For 10 point defects in crystals that contain selenium, the table gives the maximum shift of a host atom and defect formation energy that VASP 6.6.1 yields at the PBE+D3(BJ) level.

| crystal | crystal structure | defect | max. shift of a host atom (Å) | defect formation energy (eV) |
|---|---|---|---|---|
| In2SeS | R3m | S-on-Se antisite, cell of 28 atoms | 0.04 | −0.25 |
| TaSe2 | P6_3/mmc | Ta vacancy, cell of 23 atoms | 0.10 | 1.66 |
| BiSb3Te3Se3 | R3m | Bi-on-Sb antisite (site 2 of 3), cell of 30 atoms | 0.10 | −0.36 |
| TiSnSe4 | P-3m1 | Ti-on-Sn antisite, cell of 24 atoms | 0.11 | −1.86 |
| W2Mo2Se7S | P3m1 | S-on-W antisite (next to 3 S and 3 Se), cell of 36 atoms | 0.14 | 4.65 |
| WSe2 | P6_3/mmc | Se interstitial, +2.4% biaxial strain in the (0001) plane, cell of 25 atoms | 0.31 | 4.14 |
| W4Te3Se5 | P3m1 | Se-on-W antisite (site 2 of 4), cell of 36 atoms | 0.34 | 3.51 |
| Nb4TeSe7 | P3m1 | Se vacancy (site 2 of 7), cell of 35 atoms | 0.55 | 2.68 |
| Ga2In2Se3S | P3m1 | Ga vacancy (next to 1 Ga and 3 Se), cell of 31 atoms | 1.06 | 2.80 |
| ZrSnSe2S2 | P3m1 | Zr vacancy, cell of 23 atoms | 1.09 | 6.46 |

The table places the Zr vacancy in ZrSnSe2S2 at the top in maximum shift of a host atom, with 1.09 Å, and the S-on-Se antisite in In2SeS at the bottom, with 0.04 Å. Crystals with a higher defect formation energy mostly have a larger maximum shift of a host atom as well. An exception is the S-on-W antisite in W2Mo2Se7S, whose defect formation energy of 4.65 eV is higher than that of the Se vacancy in Nb4TeSe7 (2.68 eV), while its maximum shift of a host atom, 0.14 Å, is smaller than that of the Se vacancy in Nb4TeSe7, 0.55 Å. The comparison of the S-on-Se antisite in In2SeS with the Ti-on-Sn antisite in TiSnSe4 gives a further exception. With −0.25 eV against −1.86 eV, the S-on-Se antisite in In2SeS has the higher defect formation energy, while its maximum shift of a host atom of 0.04 Å is smaller than the 0.11 Å of the Ti-on-Sn antisite in TiSnSe4. The study treats neutral defects only and takes the pure elements as the source and sink of exchanged atoms.